**Crystals that contain indium: degree of spin polarisation near the Fermi level and maximum atomic spin moment**

Listed below are 9 crystals that contain indium with their degree of spin polarisation near the Fermi level and maximum atomic spin moment. These are calculated values, obtained with PW91 in FLEUR. The crystal structures had been relaxed beforehand with PBEsol. Unlike the other columns, the mean atomic mass is taken from the formula rather than from the calculations.

```
crystal            degree of spin polarisation (%)  mean atomic mass (u)  max. spin moment of an atom (μB)
InCo (CsCl type)                              28.3                 86.88                             0.473
InCoCu (P6_3/mmc)                             35.2                 79.10                             1.162
InCo2Ni (Cmmm)                                74.2                 72.84                             1.193
TmInAg2 (Heusler)                             86.4                124.87                             1.326
TmInAu2 (Heusler)                             86.5                169.42                             1.329
InCo2Ni (I4/mmm)                              72.6                 72.84                             1.361
Li2TmIn (Heusler)                             83.2                 74.41                             1.364
In3CoAu2 (P3m1)                               31.9                132.89                             1.513
In2Fe3Mo3 (R-3m)                               2.3                 85.63                             2.081
```

The maximum atomic spin moment ranges from 0.473 μB for InCo to 2.081 μB for In2Fe3Mo3. Across these crystals, the degree of spin polarisation near the Fermi level and the maximum atomic spin moment vary without any clear relation to each other. Taking separately the 5 crystals that contain cobalt, I find a mean maximum atomic spin moment of 1.140 μB, compared with 1.525 μB for the other crystals.